For 6 point defects in crystals that contain sulfur, change in volume per atom, maximum gap near the Fermi level and distance to the site's neighbours were calculated with PBE using the unnamed plane-wave code. The results are tabulated below.

```
crystal  crystal structure                      defect  change in volume (%)  max. gap near the Fermi level (eV)  mean distance to neighbours (Å)
BaS              rock salt                     12.5% N                -3.314                               1.214                            3.082
ZnS                    R3m   I-doped, cell of 30 atoms                 5.103                               1.771                            2.818
Al2S3                   Cc   I-doped, cell of 30 atoms                 4.234                               1.893                            2.756
MnS                 Cmc2_1  Se-doped, cell of 32 atoms                 1.034                               1.401                            2.506
ZnCdSeS               Pmm2   P-doped, cell of 32 atoms                -0.004                               0.894                            2.424
Ag4SO                P-43m   N-doped, cell of 24 atoms                -0.832                               0.666                            2.032
```

The maximum gap near the Fermi level ranges from 0.666 eV for N-doped Ag4SO to 1.893 eV for I-doped Al2S3. Where the maximum gap near the Fermi level is larger, the change in volume per atom is mostly larger as well. One exception is BaS with 12.5% N compared with P-doped ZnCdSeS: its maximum gap near the Fermi level is larger (1.214 eV against 0.894 eV), but its change in volume per atom is smaller (-3.314 % against -0.004 %).